The table lists the band gap and formation energy of 13 crystals that contain oxygen, calculated with PBEsol in VASP.

```
crystal               band gap (eV)  formation energy (eV/atom)
ZrHf2SiO8 (P-4m2)               1.8                       −3.12
SrHf2Si6PbO18 (P312)            4.2                       −2.99
TaNbO5 (P-1)                    2.8                       −2.84
ScAlGa2O6 (P1)                  3.0                       −2.61
Sr2ScAsO6 (P4/mmm)              0.0                       −2.60
Ti2SnPbO6 (Fm-3m)               1.2                       −2.36
LuNbO2 (R-3m)                   0.0                       −2.30
Ba2AgClO2 (R-3m)                2.7                       −2.11
Zr3Hf3O2 (P321)                 0.0                       −1.48
MgCo3O4 (P2/m)                  0.0                       −1.22
Ag2Sb8O21 (C2/m)                0.0                       −1.18
Hf6O (P-31m)                    0.0                       −0.85
SrNiCO2 (P4/mmm)                0.0                       −0.60
```

At −0.60 eV/atom, the formation energy of SrNiCO2 is the highest in the table. At −3.12 eV/atom, that of ZrHf2SiO8 is the lowest. In most cases, the crystals with the higher formation energy have the smaller band gap. ScAlGa2O6 and ZrHf2SiO8 run against this: ScAlGa2O6 has the higher formation energy (−2.61 eV/atom against −3.12 eV/atom), yet its band gap is larger (3.0 eV against 1.8 eV). For ScAlGa2O6, formation energy −2.61 eV/atom and band gap 3.0 eV, for Sr2ScAsO6, −2.60 eV/atom and 0.0 eV: close in formation energy, clearly apart in band gap. Band gaps calculated with PBEsol are usually smaller than measured ones. The calculations do not settle whether these crystals can be made, and some of them have never existed outside paper.